The table lists the bulk modulus, longitudinal speed of sound and transverse speed of sound of 9 crystals of space group Cc that contain oxygen, calculated with SevenNet-l3i5 in SevenNet.

| crystal | bulk modulus (GPa) | longitudinal speed of sound (km/s) | transverse speed of sound (km/s) |
|---|---|---|---|
| TiSiN2O | 116 | 7.9 | 3.923 |
| ZrSiN2O | 139 | 7.6 | 3.591 |
| LaYBe2O5 | 137 | 6.5 | 3.542 |
| SiCO4 | 45 | 6.4 | 4.244 |
| NbSbO5 | 114 | 6.0 | 3.443 |
| NbAsO5 | 45 | 4.8 | 3.129 |
| NbBiO5 | 86 | 4.7 | 2.649 |
| HfWO5 | 97 | 4.5 | 2.543 |
| SiGeP2O | 26 | 4.1 | 2.578 |

The highest transverse speed of sound in the table belongs to SiCO4 (4.244 km/s), the lowest to HfWO5 (2.543 km/s). Crystals with a higher transverse speed of sound tend to have a higher longitudinal speed of sound as well. SiCO4 and ZrSiN2O go against this tendency. The transverse speed of sound of SiCO4 is higher (4.244 km/s against 3.591 km/s), while its longitudinal speed of sound is lower: 6.4 km/s against 7.6 km/s. The series NbAsO5 3.129 km/s, NbSbO5 3.443 km/s, NbBiO5 2.649 km/s differs only in one element, taken from successive rows of the same group. The transverse speed of sound does not follow a steady trend along it. The 4 crystals that contain silicon have a mean transverse speed of sound of 3.584 km/s, compared with 3.061 km/s for the others.